Crystals that contain oxygen: calculated mean nearest-neighbour distance, band gap and density

Table 1 gives calculated values of mean nearest-neighbour distance, band gap and density for 6 crystals that contain oxygen. The calculations used PBEsol and were run in CP2K. Unlike the other columns, the mean atomic mass comes from the formula alone.

| crystal | structure | mean nearest-neighbour distance (Å) | mean atomic mass (u) | band gap (eV) | density (g/cm³) |
|---|---|---|---|---|---|
| Ti3NbO8 | P2/m | 1.97 | 30.4 | 0.0 | 4.7 |
| WMoO6 | P4/n | 1.81 | 47.0 | 0.7 | 5.9 |
| Cd3SeO2 | P-3m1 | 2.46 | 74.7 | 0.0 | 7.8 |
| TaNbBi2O8 | P2 | 2.00 | 68.3 | 2.4 | 8.5 |
| HfTa3O8 | C2/m | 2.02 | 70.8 | 0.0 | 10.0 |
| HgPbO3 | R32 | 2.23 | 91.2 | 0.0 | 10.2 |

- Of the crystals listed, Cd3SeO2 has the largest mean nearest-neighbour distance, at 2.46 Å. The smallest mean nearest-neighbour distance belongs to WMoO6, at 1.81 Å.
- The data show a tendency for the mean nearest-neighbour distance and the mean atomic mass to move together. A crystal with a larger mean nearest-neighbour distance mostly has a higher mean atomic mass.
- One exception concerns Ti3NbO8 and WMoO6. Of the two, Ti3NbO8 has the larger mean nearest-neighbour distance, at 1.97 Å compared with 1.81 Å. Its mean atomic mass of 30.4 u is nevertheless lower than the 47.0 u found for WMoO6.

Measured band gaps are usually larger than those obtained with PBEsol.